Listed below are 15 crystals that contain sulfur together with their effective electron mass, density and minimum direct gap. These values were obtained from calculations with r2SCAN performed in VASP.

```
crystal            electron mass (mₑ)  density (g/cm³)  minimum direct gap (eV)
Zn2Hg3Se2S3 (Cm)                0.055             6.68                    0.376
Pb2Sb2Te3S2 (Cm)                0.268             6.02                    0.452
Cd5TeSe3S (Imm2)                0.097             5.42                    0.902
HfSnSO2 (P4/mmm)                0.144             7.02                    0.923
SnS (Cmcm)                      0.240             5.08                    1.056
FeS2 (Pa-3)                     0.448             5.05                    1.058
ZnCd5Se5S (Cm)                  0.105             5.36                    1.135
CsLiSO (P3m1)                   0.682             3.04                    1.272
Y2BeP2S (P-6m2)                 0.605             3.10                    1.743
NaCuH2S2 (Pccm)                 0.421             2.59                    2.073
Zn5CdS6 (P3m1)                  0.199             4.27                    2.133
Zn3Se2S (Cmc2_1)                0.149             4.94                    2.199
SiGeSnS6 (Cc)                   0.632             3.09                    2.323
Na6ZnS4 (P6_3mc)                0.301             2.35                    2.769
Na2SrSiS4 (I-42m)               0.507             2.57                    3.564
```

The largest effective electron mass in the table was found for CsLiSO (0.682 mₑ), the smallest for Zn2Hg3Se2S3 (0.055 mₑ). In most cases, a higher density was accompanied by a smaller effective electron mass.

An exception to this tendency was Y2BeP2S: its density was higher than that of Na6ZnS4 (3.10 g/cm³ against 2.35 g/cm³), yet its effective electron mass was larger (0.605 mₑ against 0.301 mₑ). For the rest of the table the mean effective electron mass was 0.404 mₑ, whereas for the 4 crystals that contain selenium it was 0.101 mₑ.